## Densities of states near the Fermi level of crystals of space group I-4m2

The densities of states near the Fermi level of 7 crystals of space group I-4m2 were calculated with PBEsol in Quantum ESPRESSO, and the results are collected in the following table. The mean atomic mass is included for reference. It is derived from the formula rather than from the calculations.

\begin{tabular}{lrr}
\hline
crystal & DOS within 0.2 eV of the Fermi level (states/eV per atom) & mean atomic mass (u) \\
\hline
Ge3SnPb2 & 0.14 & 125.2 \\
Cu3Pd3Sb2 & 0.51 & 94.2 \\
GaIn2Sb2N & 0.34 & 92.8 \\
AlSb4As3P2 & 0.39 & 80.1 \\
ZrVRuSi2 & 0.98 & 59.9 \\
Si7Sn3 & 0.15 & 55.3 \\
Ga3As2N5 & 0.34 & 42.9 \\
\hline
\end{tabular}

Among these crystals, ZrVRuSi2 has the highest density of states near the Fermi level (0.98 states/eV per atom) and Ge3SnPb2 the lowest density of states near the Fermi level (0.14 states/eV per atom). A comparison of the mean atomic mass and density of states near the Fermi level columns reveals no consistent trend.